Runs with PBE+U in VASP give the net spin moment per atom, formation energy and volume per atom of 19 crystals that contain silicon shown below. The mean atomic mass is not a calculated result. It follows from the formula.

```
crystal,structure,net moment per atom (μB),formation energy (eV/atom),volume per atom (Å³),mean atomic mass (u)
EuTl2RhSi2,Imma,1.231,-0.10,24.52,120
EuCo9Si2,I4_1/amd,0.261,-0.19,12.45,62
EuNi4Si2,Pnma,0.998,-0.41,14.17,63
Gd2Al6PtSi4,R-3m,1.098,-0.52,19.82,60
Eu4Rh6RuSi6,Im-3m,1.608,-0.60,17.84,88
Gd4Zn3Si5,P-6m2,2.402,-0.62,19.98,80
Gd3FeSi3,C2/m,3.152,-0.69,20.40,87
EuPd2Si,Pnma,1.768,-0.75,19.12,98
Fe4SiO7,P3,0.083,-1.97,11.01,30
FeNi3Si2O8,Pmc2_1,0.000,-2.18,10.69,30
MnZn2SiO5,P4/nmm,0.556,-2.23,11.37,33
K2Co2Si2O7,P-31m,0.462,-2.25,11.74,28
Na2Ni2Si2O7,Ama2,0.308,-2.36,12.77,26
K2NiSi2O6,Fdd2,0.182,-2.59,15.21,26
K2Mn2Si2O7,P-31m,0.000,-2.62,12.58,27
Li4NiSi2O7,Cc,0.143,-2.64,10.33,18
BaCrSiO5,C2/c,0.250,-2.82,13.01,37
Ca2Mn2SiO7,P2_1,0.000,-2.82,13.00,28
Ba3Co2Si4O14,C2,0.261,-2.92,13.78,38
```

Across the table, mean atomic masses and formation energies mostly rise together. Compare Ba3Co2Si4O14 with Na2Ni2Si2O7: the mean atomic mass of Ba3Co2Si4O14 is higher at 38 u (against 26 u), but its formation energy of -2.92 eV/atom is lower than the -2.36 eV/atom of Na2Ni2Si2O7. Of all entries, Ba3Co2Si4O14 shows the lowest formation energy, -2.92 eV/atom, and EuTl2RhSi2 the highest formation energy, -0.10 eV/atom.